Crystals that contain tungsten: volume per atom and density

The table below covers 13 crystals that contain tungsten. The volume per atom and density in it were calculated with r2SCAN+rVV10, using the unnamed code. The mean atomic mass is set by the formula alone, and the calculations don't enter into it.

| crystal | mean atomic mass (u) | volume per atom (Å³) | density (g/cm³) |
|---|---|---|---|
| PtWTe4 (P2/m) | 148.22 | 26.3 | 9.4 |
| W2Te3Se (P-3m1) | 138.24 | 24.3 | 9.4 |
| WMo3Te8 (P-6m2) | 124.37 | 25.7 | 8.0 |
| WMoTe2Se2 (P3m1) | 115.49 | 23.1 | 8.3 |
| WSeS (P3m1) | 98.29 | 19.4 | 8.4 |
| WMoSe6 (Amm2) | 94.20 | 24.4 | 6.4 |
| TaNbW2Se4S4 (P-6m2) | 90.47 | 20.1 | 7.5 |
| Co3W (Cu3Au type) | 90.16 | 11.2 | 13.3 |
| Ti2CuW (P4/mmm) | 85.78 | 15.0 | 9.5 |
| Ti2WTe2Se2S2 (P3m1) | 84.09 | 22.8 | 6.1 |
| Cu8W (I4/mmm) | 76.91 | 11.9 | 10.7 |
| WMoS4 (Pmma) | 68.01 | 18.1 | 6.2 |
| HfWO5 (Pm) | 63.19 | 13.4 | 7.9 |

Now compare volume per atom with mean atomic mass: crystals with a larger volume per atom mostly have a higher mean atomic mass too. If you compare WMoS4 with Co3W, it goes against the trend. WMoS4 has the larger volume per atom (18.1 Å³ against 11.2 Å³), and still its mean atomic mass (68.01 u) is lower than that of Co3W (90.16 u). Compare W2Te3Se and WMoSe6. Their volume per atom is nearly the same, 24.3 Å³ and 24.4 Å³, but their mean atomic mass differs clearly, 138.24 u against 94.20 u.